Computed density of states near the Fermi level, defect formation energy and outward shift of the neighbours, point defects in crystals that contain palladium

For 7 point defects in crystals that contain palladium, the table gives the density of states near the Fermi level, defect formation energy and outward shift of the neighbours as calculated with PBE+D3(BJ) in VASP 6.6.1.

| crystal | crystal structure | defect | DOS within 0.4 eV of the Fermi level (states/eV per atom) | defect formation energy (eV) | mean outward shift of neighbours (Å) |
|---|---|---|---|---|---|
| PdBi2 | I4/mmm | Bi-on-Pd antisite, cell of 27 atoms | 0.436 | 2.670 | 0.191 |
| TaNbPdS6 | Cm | S vacancy (site 2 of 6), cell of 26 atoms | 0.275 | 2.747 | 0.098 |
| Ta2PdS6 | C2/m | S vacancy (site 2 of 3), cell of 26 atoms | 0.260 | 2.800 | 0.079 |
| PdPtTe2S2 | Pm | S vacancy (next to 2 Pd and 1 Pt), cell of 23 atoms | 0.376 | 1.577 | 0.047 |
| Nb2PdS3O3 | Cm | O vacancy (site 2 of 3), cell of 26 atoms | 0.161 | 2.913 | -0.020 |
| AlPd4RuI2 | I4/mmm | Al vacancy, cell of 31 atoms | 0.881 | 4.479 | -0.061 |
| PdAs2 | I4/mmm | As vacancy, cell of 26 atoms | 0.374 | -0.009 | -0.077 |

The density of states near the Fermi level ranges from 0.161 states/eV per atom for the O vacancy in Nb2PdS3O3 to 0.881 states/eV per atom for the Al vacancy in AlPd4RuI2. We find no clear link between defect formation energy and density of states near the Fermi level in these data. A mean density of states near the Fermi level of 0.268 states/eV per atom holds for the 4 crystals that contain sulfur, against 0.564 states/eV per atom for the remaining ones.